# Computed electron affinity, maximum atomic spin moment and ionisation energy for films that contain vanadium

Calculations with r2SCAN in the unnamed code gave the electron affinity, maximum atomic spin moment and ionisation energy of 8 films that contain vanadium, which are collected in the table below. Prior to these calculations, PBEsol had been used to relax the crystal structures.

| crystal | crystal structure | film | electron affinity (eV) | max. spin moment of an atom (μB) | ionisation energy (eV) |
|---|---|---|---|---|---|
| HfVO4(001) | P2_1 | 9.9 Å | 2.8 | 0.9 | 2.94 |
| Li2VAlO4(100) | – | 10 Å, V at the surface | 2.2 | 1.5 | 3.07 |
| VTl2CS(11-20) | P-6m2 | 5.2 Å | 3.4 | 0.9 | 3.51 |
| Li10V3Al5Co2O20(100) | – | 10 Å, Co at the surface | 3.8 | 2.4 | 3.92 |
| NbVO4(100) | Imm2 | 7.9 Å | 4.2 | 1.4 | 4.41 |
| Hf2VSi3C6(11-20) | – | 10 Å, V at the surface | 4.2 | 0.6 | 4.75 |
| ZrVSe4(010) | Pc | 6.3 Å | 5.5 | 1.2 | 5.66 |
| TiVO4(010) | Pc | 9.1 Å | 5.4 | 1.2 | 5.71 |

Of the crystals in the table, TiVO4(010) had the highest ionisation energy, at 5.71 eV, and HfVO4(001) the lowest, at 2.94 eV. The electron affinity and the ionisation energy generally rose together: a larger electron affinity mostly went with a higher ionisation energy. One exception was HfVO4(001), whose electron affinity of 2.8 eV was larger than the 2.2 eV of Li2VAlO4(100), while its ionisation energy, 2.94 eV, was lower than that of Li2VAlO4(100), 3.07 eV.